Comparing maximum zone-centre phonon frequency without LO shift, band gap, minimum optical phonon frequency and mean nearest-neighbour distance across crystals of space group Imm2

To get a feel for how such data can be read, we start from a table of 16 crystals of space group Imm2. Their maximum zone-centre phonon frequency without LO shift, band gap, minimum optical phonon frequency and mean nearest-neighbour distance were calculated with r2SCAN in the unnamed code.

<table>
<tr><th>crystal</th><th>max. phonon at Γ, no LO shift (cm⁻¹)</th><th>band gap (eV)</th><th>min. optical phonon at Γ (cm⁻¹)</th><th>mean nearest-neighbour distance (Å)</th></tr>
<tr><td>Cd2HgTe3</td><td>149.48</td><td>0.6</td><td>24.9</td><td>2.840</td></tr>
<tr><td>ZnCd2Te3</td><td>171.03</td><td>1.3</td><td>37.4</td><td>2.714</td></tr>
<tr><td>In3AsP2</td><td>326.41</td><td>0.7</td><td>60.3</td><td>2.570</td></tr>
<tr><td>Cd2HgSeS2</td><td>277.91</td><td>0.7</td><td>28.1</td><td>2.569</td></tr>
<tr><td>ZnCdHgSe3</td><td>202.34</td><td>0.5</td><td>23.9</td><td>2.565</td></tr>
<tr><td>GaIn2As3</td><td>249.63</td><td>0.2</td><td>55.7</td><td>2.520</td></tr>
<tr><td>AlGa2SbAs2</td><td>361.57</td><td>0.9</td><td>66.9</td><td>2.503</td></tr>
<tr><td>ZnCdHgS3</td><td>298.00</td><td>1.1</td><td>28.4</td><td>2.450</td></tr>
<tr><td>ZnCd2SeS2</td><td>304.98</td><td>1.6</td><td>52.8</td><td>2.425</td></tr>
<tr><td>AlGa2AsP2</td><td>432.06</td><td>1.8</td><td>103.8</td><td>2.376</td></tr>
<tr><td>AgSi2P3</td><td>529.92</td><td>0.0</td><td>54.8</td><td>2.263</td></tr>
<tr><td>Cu2GeS3</td><td>396.75</td><td>0.0</td><td>68.5</td><td>2.247</td></tr>
<tr><td>NaLaZr2O6</td><td>789.47</td><td>4.3</td><td>18.1</td><td>2.149</td></tr>
<tr><td>VWN2</td><td>654.46</td><td>0.0</td><td>235.7</td><td>2.112</td></tr>
<tr><td>ScGa2N3</td><td>647.44</td><td>2.8</td><td>170.3</td><td>1.972</td></tr>
<tr><td>AlGa2N3</td><td>713.78</td><td>3.0</td><td>180.3</td><td>1.907</td></tr>
</table>

The mean nearest-neighbour distance and the maximum zone-centre phonon frequency without LO shift generally move in opposite directions here: where the mean nearest-neighbour distance is larger, the maximum zone-centre phonon frequency without LO shift is usually lower. We should not expect the rule to hold for every pair. For In3AsP2 and GaIn2As3, the mean nearest-neighbour distance values are 2.570 Å and 2.520 Å, so In3AsP2 has the larger one, but the maximum zone-centre phonon frequency without LO shift values are 326.41 cm⁻¹ and 249.63 cm⁻¹, and the maximum zone-centre phonon frequency without LO shift of In3AsP2 is higher. Reading down the column, we find that the maximum zone-centre phonon frequency without LO shift is highest for NaLaZr2O6, at 789.47 cm⁻¹, and lowest for Cd2HgTe3, at 149.48 cm⁻¹.